A look at crystals of space group P3m1 through their densities of states near the Fermi level

Using VASP and the SCAN method, we computed the densities of states near the Fermi level for 8 crystals of space group P3m1, and the table gathers them in one place. The crystal structures used here had been relaxed beforehand with a different method, r2SCAN. The mean atomic mass in the table is not a result of the calculations. It follows directly from the chemical formula.

```
crystal   DOS within 0.2 eV of the Fermi level (states/eV per atom)  mean atomic mass (u)
InAuSb2                                                        0.53                138.83
CuPt                                                           0.52                129.31
ZrNbWC3                                                        0.34                 67.33
HfNbWC3                                                        0.34                 81.88
Ga3SbAs4                                                       0.29                 78.83
Zr3HfCN3                                                       0.25                 63.27
Si5C3                                                          0.17                 22.06
AlB3As3N                                                       0.12                 37.27
```

- Of all the crystals in the table, InAuSb2 has the highest density of states near the Fermi level, at 0.53 states/eV per atom, and AlB3As3N has the lowest, at 0.12 states/eV per atom.
- The mean atomic mass and the density of states near the Fermi level are broadly linked, in that crystals with a higher mean atomic mass mostly show a higher density of states near the Fermi level.
- The tendency does not hold everywhere. Compared with ZrNbWC3, Ga3SbAs4 has a higher mean atomic mass (78.83 u against 67.33 u) but a lower density of states near the Fermi level (0.29 states/eV per atom against 0.34 states/eV per atom).